### Data for crystals of space group Pmmm: shear modulus, maximum atomic spin moment and degree of spin polarisation near the Fermi level

For 8 crystals of space group Pmmm, the shear modulus, maximum atomic spin moment and degree of spin polarisation near the Fermi level were calculated with PBEsol, using the unnamed code. The values are given in the table below.

| crystal | shear modulus (GPa) | max. spin moment of an atom (μB) | degree of spin polarisation (%) |
|---|---|---|---|
| MnInNiRh | 69.3 | 3.8 | 6.17 |
| MnGaNiRh | 77.5 | 3.5 | 4.28 |
| MnAlNiRh | 74.2 | 3.5 | 11.05 |
| Fe2CoNi5 | 115.1 | 2.8 | 53.87 |
| AlFeNiIr | 83.3 | 2.8 | 54.19 |
| AlCoNiIr | 88.7 | 1.1 | 25.94 |
| Hf3VN4 | 160.9 | 1.0 | 15.36 |
| CoNiRu2 | 152.1 | 1.0 | 7.41 |

The lowest shear modulus is obtained for MnInNiRh, with 69.3 GPa, and the highest for Hf3VN4, with 160.9 GPa. A higher shear modulus tends to go with a smaller maximum atomic spin moment in this table.

This does not hold for Fe2CoNi5 and AlCoNiIr. The shear modulus of Fe2CoNi5 is higher (115.1 GPa against 88.7 GPa), but its maximum atomic spin moment is larger (2.8 μB against 1.1 μB). Averaged over the 3 crystals that contain manganese, the shear modulus is 73.7 GPa, and averaged over the others, 120.0 GPa.